Results for crystals that contain tellurium: density and volume per atom

For 14 crystals that contain tellurium, the table lists density and volume per atom. These are calculated values, obtained with PBE+D3 in VASP. I worked out the mean atomic mass from each formula, so it isn't a product of the calculations.

| crystal | mean atomic mass (u) | density (g/cm³) | volume per atom (Å³) |
|---|---|---|---|
| InTe (P6_3/mmc) | 121.2 | 5.50 | 36.576 |
| CdTe (wurtzite) | 120.0 | 5.71 | 34.889 |
| BiSbTe3 (R3m) | 142.7 | 7.08 | 33.447 |
| MgTe (wurtzite) | 76.0 | 3.80 | 33.191 |
| ZnCd3Te4 (P-43m) | 114.1 | 5.72 | 33.157 |
| Bi2Te2Se (R-3m) | 150.4 | 7.63 | 32.721 |
| In4Te2SeS (P3m1) | 103.2 | 5.29 | 32.380 |
| In4TeSe2S (P3m1) | 97.1 | 5.26 | 30.655 |
| InTe (rock salt) | 121.2 | 6.65 | 30.270 |
| Ga2In2TeSe3 (P3m1) | 91.7 | 5.26 | 28.940 |
| ZnHgTeSe (Pmm2) | 118.1 | 6.84 | 28.688 |
| ZnTe (zinc blende) | 96.5 | 5.63 | 28.449 |
| Al3Te4 (Fd-3m) | 84.5 | 4.99 | 28.087 |
| Zn3CdTe2S2 (P-4m2) | 78.5 | 5.21 | 25.035 |

The density ranges from 3.80 g/cm³ for MgTe up to 7.63 g/cm³ for Bi2Te2Se. There is a general tendency for the density to be higher where the mean atomic mass is higher.

InTe (P6_3/mmc) goes against this: its mean atomic mass is higher than that of ZnCd3Te4 (121.2 u against 114.1 u), yet its density is lower (5.50 g/cm³ against 5.72 g/cm³). InTe (P6_3/mmc) is the less dense of the two even though its atoms are heavier. The reason is that they take up more room, 36.576 Å³ per atom against 33.157 Å³ for ZnCd3Te4. Comparing In4Te2SeS with ZnTe turns up another exception. The mean atomic mass of In4Te2SeS is higher at 103.2 u, against 96.5 u for ZnTe, whereas its density is lower, at 5.29 g/cm³ against 5.63 g/cm³. You might expect In4Te2SeS to be denser than ZnTe, given its heavier atoms. It isn't, because they are spread out more (32.380 Å³ per atom against 28.449 Å³).

Bear in mind that these calculations say nothing about whether every one of these crystals can be made. Some are known only as predictions.